# Computed maximum shift of a host atom and outward shift of the neighbours of point defects in crystals that contain oxygen

We run VASP with PBEsol on 11 point defects in crystals that contain oxygen and report their calculated maximum shift of a host atom and outward shift of the neighbours in the table.

```
crystal    crystal structure                                             defect  max. shift of a host atom (Å)  mean outward shift of neighbours (Å)
MgSiO3                  C2/m         O vacancy (next to 3 Si), cell of 29 atoms                            0.1                                 -0.04
CdNi3O4                Pm-3m                       Cd vacancy, cell of 31 atoms                            0.1                                 -0.07
SrO                rock salt                       Sr vacancy, cell of 31 atoms                            0.2                                  0.19
MgTi2CdO6                 R3  Cd-on-Ti antisite (site 1 of 2), cell of 40 atoms                            0.2                                  0.19
BaPbO3                  Imma                       Pb vacancy, cell of 29 atoms                            0.3                                  0.10
MnO                     R-3m                       Mn vacancy, cell of 27 atoms                            0.3                                  0.25
ZnCdRh4O8              F-43m                       Rh vacancy, cell of 27 atoms                            0.3                                  0.20
AlGa2InO6                 R3                       In vacancy, cell of 39 atoms                            0.3                                  0.11
YTaO4                   P2/c                 Y-on-Ta antisite, cell of 24 atoms                            0.4                                  0.20
TiPbBi2O6                 R3         Bi vacancy (site 2 of 2), cell of 29 atoms                            0.5                                  0.28
FeBO3                   R-3c                        O vacancy, cell of 39 atoms                            1.1                                  0.84
```

The table places the O vacancy in FeBO3 at the top in outward shift of the neighbours, with 0.84 Å, and the Cd vacancy in CdNi3O4 at the bottom, with -0.07 Å. Where the outward shift of the neighbours is larger, the maximum shift of a host atom is usually larger too. An exception is the Sr vacancy in SrO, whose outward shift of the neighbours of 0.19 Å is larger than that of the Pb vacancy in BaPbO3 (0.10 Å), while its maximum shift of a host atom, 0.2 Å, is smaller than that of the Pb vacancy in BaPbO3, 0.3 Å.